The table holds 10 crystals of two elements. It lists their density of states near the Fermi level and Fermi velocity. FLEUR was used to compute these with PBE. Before these calculations, the structures had been relaxed with PBEsol. The mean atomic mass is not a calculated result. It follows from the formula.

\begin{tabular}{lrrrr}
\hline
crystal & structure & DOS within 0.2 eV of the Fermi level (states/eV per atom) & mean atomic mass (u) & mean Fermi velocity (×10⁵ m/s) \\
\hline
CdAu & NiAs type & 0.26 & 155 & 11.3 \\
TiTa3 & R-3m & 1.56 & 148 & 4.0 \\
Cd2Pt & antifluorite & 0.31 & 140 & 10.6 \\
TiW2 & I4/mmm & 0.94 & 139 & 4.4 \\
MnW & CsCl type & 1.50 & 119 & 2.9 \\
MgCd3 & Cu3Au type & 0.37 & 90 & 12.4 \\
GaAs & NiAs type & 0.42 & 72 & 8.4 \\
Co3Rh & P-6m2 & 1.04 & 70 & 3.1 \\
V2Co & antifluorite & 1.75 & 54 & 2.4 \\
Al3Co & P-6m2 & 0.59 & 35 & 4.0 \\
\hline
\end{tabular}

Crystals with a higher density of states near the Fermi level mostly have a lower Fermi velocity. This is a tendency, not a strict rule. An exception: TiTa3 has a density of states near the Fermi level of 1.56 states/eV per atom, above the 1.04 states/eV per atom of Co3Rh. Its Fermi velocity, 4.0 ×10⁵ m/s, is higher than the 3.1 ×10⁵ m/s of Co3Rh.